## Comparing ionisation energy, band gap and electron affinity in films that contain aluminium

Here we look at 11 films that contain aluminium. For each one, the table gives the ionisation energy, band gap and electron affinity, calculated with HSE03 using VASP. The atomic positions and cell shapes come from an earlier relaxation with r2SCAN.

| crystal | crystal structure | film | ionisation energy (eV) | band gap (eV) | electron affinity (eV) |
|---|---|---|---|---|---|
| Sc3AlN4(010) | C2/m | 7.7 Å | 3.845 | 1.45 | 2.39 |
| Sc4AlN5(010) | Immm | 8.9 Å | 4.080 | 1.24 | 2.84 |
| Al2InSb3(010) | Imm2 | 20.0 Å | 5.008 | 1.02 | 3.99 |
| Al2In3As5(11-20) | R3m | 8.4 Å | 5.398 | 1.64 | 3.76 |
| AlSiP3(001) | Pnma | 6.1 Å | 5.442 | 1.68 | 3.77 |
| Al2Ga3As5(100) | I-4m2 | 8.0 Å | 5.446 | 1.56 | 3.89 |
| AlGa2B3N6(010) | Cm | 4.3 Å | 5.523 | 1.65 | 3.87 |
| AlGaIn3P5(11-20) | R3m | 8.1 Å | 5.695 | 1.90 | 3.79 |
| Al3GaInP5(11-20) | R3m | 7.8 Å | 5.903 | 1.89 | 4.01 |
| AlP(110) | zinc blende | 9.7 Å | 6.079 | 1.57 | 4.50 |
| AlGaPN(11-20) | P3m1 | 3.5 Å | 6.082 | 3.23 | 2.85 |

As a rule, crystals with a larger band gap also have a higher ionisation energy, though the rule does not hold in every case. One exception is given by AlSiP3(001) and AlP(110), with values of band gap of 1.68 eV and 1.57 eV and values of ionisation energy of 5.442 eV and 6.079 eV. Here the crystal with the larger band gap, AlSiP3(001), has the lower ionisation energy.